For 6 films that contain hafnium, r2SCAN calculations in VASP yield the surface energy, electron affinity and ionisation energy shown in the table.

\begin{tabular}{lrrrrr}
\hline
crystal & crystal structure & film & surface energy (J/m²) & electron affinity (eV) & ionisation energy (eV) \\
\hline
HfMoO5(010) & Cm & 7.7 Å & 0.353 & 4.911 & 7.3 \\
HfMoN2O2(001) & C2/m & 13.0 Å & 0.670 & 5.835 & 7.3 \\
HfSnO4(100) & Cmmm & 6.7 Å & 1.043 & 5.673 & 8.0 \\
Sr2HfSnO6(100) & I4/m & 8.5 Å & 1.429 & 3.212 & 6.2 \\
Hf2N2O(100) & C2/m & 11.1 Å & 1.826 & 2.663 & 4.9 \\
HfSi4C5(100) & I-4 & 10.6 Å & 3.792 & 5.062 & 5.2 \\
\hline
\end{tabular}

A higher ionisation energy usually goes with a lower surface energy in this set. Compare HfSnO4(100) and HfMoO5(010). The ionisation energy of HfSnO4(100) is higher, 8.0 eV against 7.3 eV, yet its surface energy of 1.043 J/m² is higher than the 0.353 J/m² of HfMoO5(010). HfSi4C5(100) tops the table in surface energy with 3.792 J/m². HfMoO5(010) sits at the bottom with 0.353 J/m².